We report the density of states near the Fermi level and maximum atomic spin moment of 10 crystals of three elements. All values were obtained from PBEsol calculations performed with GPAW. The crystal structures were relaxed beforehand with PBE.

| crystal | DOS within 0.2 eV of the Fermi level (states/eV per atom) | max. spin moment of an atom (μB) |
|---|---|---|
| VWO4 (Cmmm) | 0.50 | 1.578 |
| VMnN2 (R-3m) | 0.72 | 2.517 |
| ZnCo3C (Pm-3m) | 0.83 | 0.364 |
| CoAgW2 (Pmmm) | 0.95 | 0.478 |
| HfVSi (half-Heusler) | 1.27 | 2.124 |
| KTiS2 (R-3m) | 0.52 | 0.594 |
| Mn3ZnN (Pm-3m) | 0.81 | 1.343 |
| TiTaAl4 (F222) | 1.09 | 0.000 |
| Co2CuAg (P3m1) | 0.58 | 1.714 |
| FeWSn2 (P2_1) | 0.79 | 2.091 |

- Of all entries, VMnN2 shows the largest maximum atomic spin moment, 2.517 μB, whereas the maximum atomic spin moment of TiTaAl4, 0.000 μB, is the smallest.
- For the crystals listed, the maximum atomic spin moment shows no evident dependence on the density of states near the Fermi level.
- For the 3 entries that contain vanadium, the mean maximum atomic spin moment amounts to 2.073 μB, as against 0.941 μB for the rest.